Calculated band gap, electron affinity and ionisation energy of films with (010) faces

For 12 films with (010) faces, the band gap, electron affinity and ionisation energy were calculated with rSCAN. The calculations were performed with VASP, and the results are collected in the table. The crystal structures were relaxed beforehand with r2SCAN.

| crystal | crystal structure | film | band gap (eV) | electron affinity (eV) | ionisation energy (eV) |
|---|---|---|---|---|---|
| HfTiO4(010) | P2_12_12 | 5.1 Å | 3.3 | 3.8 | 7.08 |
| HfSiO4(010) | Cmmm | 13.1 Å | 2.2 | 5.4 | 7.57 |
| K4HfCS6(010) | Imm2 | 11.3 Å | 2.1 | 3.1 | 5.15 |
| BeCd4Te3Se2(010) | Cm | 8.7 Å | 2.0 | 3.9 | 5.83 |
| ZnHg2Te3(010) | Imm2 | 6.9 Å | 1.3 | 4.0 | 5.26 |
| Sr3P4(010) | Fdd2 | 12.9 Å | 1.1 | 2.3 | 3.40 |
| Al3Sb2As(010) | Imm2 | 19.1 Å | 0.9 | 4.3 | 5.18 |
| Al4CO4(010) | Cmc2_1 | 8.6 Å | 0.8 | 4.9 | 5.78 |
| Al2GaSb2As(010) | Imm2 | 19.1 Å | 0.7 | 4.3 | 5.05 |
| Si3Sn(010) | Fmm2 | 14.5 Å, H-capped | 0.7 | 3.9 | 4.55 |
| In3SbP2(010) | Imm2 | 19.3 Å | 0.6 | 4.2 | 4.83 |
| KSb2(010) | C2/m | 8.4 Å | 0.4 | 3.6 | 4.05 |

Of the crystals listed, HfSiO4(010) has the highest ionisation energy (7.57 eV) and Sr3P4(010) the lowest ionisation energy (3.40 eV). Where the band gap is larger, the ionisation energy is mostly higher too.

Counter to this tendency, the ionisation energy of Sr3P4(010) (3.40 eV) is lower than that of Al2GaSb2As(010) (5.05 eV), even though the band gap of Sr3P4(010) is larger (1.1 eV vs 0.7 eV). The 3 crystals that contain oxygen have a mean ionisation energy of 6.81 eV, whereas the mean for the remaining crystals is 4.81 eV.